Each of the 11 crystals that contain zinc in this table has its Poisson's ratio, shear modulus and minimum optical phonon frequency from a MACE-MPA-0 calculation run in MACE.

<table>
<tr><th>crystal</th><th>structure</th><th>Poisson's ratio</th><th>shear modulus (GPa)</th><th>min. optical phonon at Γ (cm⁻¹)</th></tr>
<tr><td>ZnAgP2HO7</td><td>P-1</td><td>0.286</td><td>20</td><td>33.6</td></tr>
<tr><td>Mg2ZnPd</td><td>P4/mmm</td><td>0.305</td><td>29</td><td>40.5</td></tr>
<tr><td>MgZnAl4Te8</td><td>F-43m</td><td>0.338</td><td>17</td><td>46.8</td></tr>
<tr><td>HfZn4SnO8</td><td>P2/m</td><td>0.333</td><td>57</td><td>47.8</td></tr>
<tr><td>ZnSnAsP</td><td>I2_12_12_1</td><td>0.311</td><td>29</td><td>76.3</td></tr>
<tr><td>Zn2SeS</td><td>P-4m2</td><td>0.302</td><td>29</td><td>78.1</td></tr>
<tr><td>MgZn2P2</td><td>P-3m1</td><td>0.328</td><td>30</td><td>94.5</td></tr>
<tr><td>ZnCo4Ge3</td><td>R3</td><td>0.291</td><td>80</td><td>114.7</td></tr>
<tr><td>TiZn3</td><td>Cu3Au type</td><td>0.274</td><td>63</td><td>133.7</td></tr>
<tr><td>ZnCo2As</td><td>Heusler</td><td>0.415</td><td>31</td><td>150.2</td></tr>
<tr><td>Zn2GaPN4</td><td>I-4</td><td>0.267</td><td>88</td><td>160.9</td></tr>
</table>

At the top stands Zn2GaPN4, whose minimum optical phonon frequency of 160.9 cm⁻¹ is the highest in the table. At the other end lies ZnAgP2HO7, at 33.6 cm⁻¹. Crystals with a higher shear modulus tend to have a higher minimum optical phonon frequency as well. One pair that goes against it is HfZn4SnO8 and Zn2SeS. Although HfZn4SnO8 has the higher shear modulus, 57 GPa compared with 29 GPa, its minimum optical phonon frequency of 47.8 cm⁻¹ is lower than the 78.1 cm⁻¹ of Zn2SeS. A calculation can describe a crystal without showing that it can be made. Some of the crystals here exist only on paper.